## Point defects in crystals that contain antimony: change in volume per atom and maximum gap near the Fermi level

This section reports change in volume per atom and maximum gap near the Fermi level of 11 point defects in crystals that contain antimony, computed with PBE+D3(BJ) in VASP 6.6.1.

| crystal | crystal structure | defect | change in volume (%) | max. gap near the Fermi level (eV) |
|---|---|---|---|---|
| BiSb3Te6 | R3m | P-doped, cell of 30 atoms | −2.35 | 0.2 |
| Bi2Sb2Se3S3 | R3m | Cl-doped, cell of 30 atoms | 0.95 | 0.2 |
| Sb2S3 | R-3m | 12.5% Pb, −0.5% biaxial strain in the (0001) plane | −0.56 | 0.2 |
| Sb2Te3 | R-3m | 7.14% Mg | −1.15 | 0.2 |
| BiSbTe2Se | Pm | 25% I | 3.68 | 0.3 |
| Bi2Sb2Te3Se3 | R3m | Sn-doped, cell of 30 atoms | −0.99 | 0.3 |
| BiSb3Te3Se3 | P1 | Cd-doped, cell of 30 atoms | −1.56 | 0.5 |
| BiSbSe3 | Pnma | 25% Sn | −0.89 | 0.5 |
| SbSeI | Pnma | 12.5% Mg | −0.40 | 1.4 |
| Sb2SeSI2 | Pmn2_1 | Cd-doped, cell of 24 atoms | −0.23 | 1.5 |
| SbBr3 | R-3 | Cd-doped, cell of 32 atoms | −2.29 | 2.4 |

No clear relation between the maximum gap near the Fermi level and the change in volume per atom is apparent in this table. Splitting the table by whether the crystals contain selenium gives mean changes in volume per atom of 0.08 % for those 7 crystals and −1.59 % for the others.